Below are the shear modulus and longitudinal speed of sound of 11 crystals that contain zirconium. They were calculated, not measured. The method was PET-OMat-S, and the program was UPET 0.3.1.

```
crystal               shear modulus (GPa)  longitudinal speed of sound (km/s)
Zr2SiN4 (Imma)                      78.14                                7.45
Zr5HfC2N4 (Pm)                     146.47                                7.32
ZrTiCo4Si4 (C2/m)                   86.03                                6.86
Zr2Hf3TiN6 (P2/m)                  135.31                                6.44
ZrHfTi2Si6Ge2 (C2)                  86.72                                6.35
Zr2TaCo2Si3 (Cmc2_1)               101.14                                6.25
ZrW3N4 (C2/m)                       83.20                                5.50
Zr4Ni3PdSn4 (P-43m)                 65.71                                5.17
ZrZn2 (cubic Laves)                 55.41                                4.91
Zr5AuSn3 (P6_3/mcm)                 58.02                                4.67
Cs2ZrZn3F12 (R-3m)                  18.77                                3.97
```

The longitudinal speed of sound and the shear modulus tend to rise together. This holds for most, though not necessarily all, entries. Zr2SiN4 and Zr2TaCo2Si3 go against this tendency. Zr2SiN4 has the higher longitudinal speed of sound, 7.45 km/s against 6.25 km/s. Yet its shear modulus is lower, 78.14 GPa against 101.14 GPa.